Density of states near the Fermi level, density and lattice parameter a of 7 crystals of the NiAs type, from OFR2 calculations in VASP. The mean atomic mass is not calculated but taken from the formula.

| crystal | DOS within 0.2 eV of the Fermi level (states/eV per atom) | density (g/cm³) | a (Å) | mean atomic mass (u) |
|---|---|---|---|---|
| AuSn | 0.322 | 11.61 | 4.3294 | 157.84 |
| ZrTe | 0.386 | 7.72 | 3.7227 | 109.41 |
| TiTe | 0.704 | 7.00 | 3.6597 | 87.73 |
| HfTe | 0.322 | 11.20 | 3.6541 | 153.05 |
| HfS | 0.285 | 10.52 | 3.3049 | 105.28 |
| NbS | 0.685 | 6.75 | 3.2743 | 62.48 |
| TiS | 0.591 | 4.55 | 3.2374 | 39.96 |

Of all entries, AuSn has the largest lattice parameter a and TiS the smallest lattice parameter a, with 4.3294 Å and 3.2374 Å. Mostly, a crystal with a larger lattice parameter a also has a higher mean atomic mass. An exception is ZrTe: its lattice parameter a is larger than that of HfTe (3.7227 Å against 3.6541 Å), yet its mean atomic mass is lower (109.41 u against 153.05 u). Mean lattice parameter a: 3.2722 Å for the 3 crystals that contain sulfur, 3.8415 Å for the rest.